Crystals that contain sodium: maximum atomic spin moment and band gap on the k-point mesh

Calculated with r2SCAN in VASP 6.6.1, the maximum atomic spin moment and band gap on the k-point mesh of 16 crystals that contain sodium are set out below. Before these calculations, the crystal structures were relaxed with PBE+U. Gaps under 0.1 eV are given as zero. The mean atomic mass is not a calculated result but follows from the formula.

| crystal | structure | max. spin moment of an atom (μB) | mean atomic mass (u) | gap on the k-point mesh (eV) |
|---|---|---|---|---|
| Na3LiFeO3 | Cc | 3.54 | 22 | 1.95 |
| NaLiFeF5 | P-1 | 4.28 | 23 | 2.37 |
| Na14MnFeO9 | P3 | 4.39 | 23 | 0.00 |
| Na4MnF7 | I-4m2 | 3.76 | 23 | 1.08 |
| Na2V3O8 | P4bm | 0.94 | 25 | 1.19 |
| KNa5NiO4 | Cc | 1.54 | 25 | 0.34 |
| K4Na5Fe3F18 | P-3m1 | 4.29 | 26 | 2.20 |
| NaTi3MnO8 | Cm | 3.71 | 27 | 0.41 |
| KNaCrO3 | C2/c | 2.00 | 27 | 1.39 |
| NaMn2F6 | P321 | 4.54 | 27 | 0.00 |
| Na2FeCuF6 | P2_1/c | 3.93 | 28 | 0.00 |
| NaMn3Fe4O12 | Im-3 | 3.88 | 30 | 0.00 |
| NaFeMo2O8 | C2/c | 4.17 | 33 | 1.77 |
| NaNbNiO4 | P4_322 | 1.71 | 34 | 1.52 |
| NaMnAg2F6 | P2_1/c | 3.76 | 41 | 0.99 |
| NaCrSn2O6 | C2/c | 2.91 | 41 | 1.84 |

There is no evident connection here between band gap on the k-point mesh and maximum atomic spin moment. The mean band gap on the k-point mesh is 0.41 eV for the 6 crystals that contain manganese and 1.46 eV for the remainder.